## Computed density, lattice parameter a, formation energy and effective electron mass for a set of crystals of space group Pm

Calculations with PBEsol+D3 in SIESTA 5.4.2 gave the density, lattice parameter a, formation energy and effective electron mass of 8 crystals of space group Pm, which the table reports.

| crystal | density (g/cm³) | a (Å) | formation energy (eV/atom) | electron mass (mₑ) |
|---|---|---|---|---|
| ZnCd4HgTe6 | 6.301 | 7.8207 | -0.2159 | 0.1 |
| ZnCd2Te3 | 5.914 | 7.7413 | -0.2377 | 0.1 |
| Ge3Sn3N8 | 5.660 | 8.4315 | -0.0304 | 0.2 |
| SiGe3Sn2N8 | 5.276 | 8.1508 | -0.2799 | 0.2 |
| Si2Ge3SnN8 | 4.891 | 7.8891 | -0.5222 | 0.3 |
| Mg2ZnCdO4 | 4.732 | 5.2796 | -2.0207 | 0.2 |
| Si4GeSnN8 | 4.213 | 7.7866 | -0.9056 | 0.5 |
| SnH5CI2BrN2 | 3.758 | 5.7526 | -0.6901 | 0.4 |

Of all entries, Ge3Sn3N8 has the largest lattice parameter a (8.4315 Å) and Mg2ZnCdO4 the smallest lattice parameter a (5.2796 Å). Crystals with a higher formation energy tend to have a larger lattice parameter a. Compared with SiGe3Sn2N8, ZnCd4HgTe6 has a higher formation energy (-0.2159 eV/atom against -0.2799 eV/atom) but a lattice parameter a that is smaller (7.8207 Å against 8.1508 Å). This pair runs against the tendency. A mean lattice parameter a of 8.0645 Å is found for the 4 crystals that contain germanium, compared with 6.6486 Å for the rest.